The minimum direct gaps given here for 8 crystals that contain oxygen are computed values. They come from LDA calculations carried out with ABINIT 10.8.3. Structural relaxation was done separately, using PBE. The mean atomic mass in the table comes from the formula alone. No calculation was needed for it.

```
crystal,structure,mean atomic mass (u),minimum direct gap (eV)
Li4SnS3O,Cmc2_1,28.7,1.55
ZnGeO3,C2/c,37.2,2.25
Zr2HfSiO8,P-4m2,43.1,1.61
HfSiO4,P-4m2,45.1,2.33
HfGeO4,P-4m2,52.5,0.89
WO3,P4/nmm,58.0,0.51
HfSnO4,P-4m2,60.2,1.73
Hf3SnO8,Pmm2,65.2,2.55
```

Knowing the mean atomic mass of a crystal in this table does not help predict its minimum direct gap. Of all crystals listed, Hf3SnO8 has the largest minimum direct gap (2.55 eV). WO3 has the smallest minimum direct gap (0.51 eV).